Point defects in crystals that contain phosphorus compared by maximum atomic spin moment and maximum gap near the Fermi level

What follows is a table of 14 point defects in crystals that contain phosphorus, each given with its maximum atomic spin moment and maximum gap near the Fermi level. None of these figures was measured: they come from calculations with PBE, carried out in SIESTA 5.4.2. All structures entered the calculations already relaxed, the relaxation having been done with PBEsol.

```
crystal	crystal structure	defect	max. spin moment of an atom (μB)	max. gap near the Fermi level (eV)
AlBP2	–	Si-doped, sheet, cell of 32 atoms	0.279	1.317
Al3AsP2	P3m1	Ti-doped, cell of 24 atoms	0.794	0.835
Al3InAs3P	Pm	P interstitial, cell of 33 atoms	0.231	0.650
Ag5PS4Cl2	Amm2	Br-doped, cell of 36 atoms	0.291	0.699
Ga5Sb2AsP2	Cm	Ga-on-Sb antisite (site 2 of 2), cell of 30 atoms	0.000	0.230
Na3AlP2	Ibam	Al vacancy, cell of 23 atoms	0.531	1.039
AlGa2In2P5	R3m	Ti-doped, cell of 30 atoms	0.735	0.481
TiP2S6	Fdd2	Ti interstitial, cell of 37 atoms	1.296	0.790
NaLiAsPN4	I-4	Li vacancy, cell of 31 atoms	0.111	3.894
BaZrP2O8	P-3m1	Si-doped, cell of 36 atoms	0.398	3.858
Al2AsP	R3m	As vacancy, +1.2% biaxial strain in the (0001) plane, cell of 51 atoms	0.331	1.105
AlGaInP3	Imm2	In vacancy, cell of 29 atoms	0.213	1.235
P3N5	Imm2	C-doped, cell of 32 atoms	0.573	1.702
K4ZnP2	R-3m	Ag-doped, +3% biaxial strain in the (0001) plane, cell of 28 atoms	0.314	0.802
```

The spread in maximum atomic spin moment is bounded by the Ga-on-Sb antisite in Ga5Sb2AsP2, at 0.000 μB, and the Ti interstitial in TiP2S6, at 1.296 μB. Within this set, maximum atomic spin moment and maximum gap near the Fermi level vary without an evident link.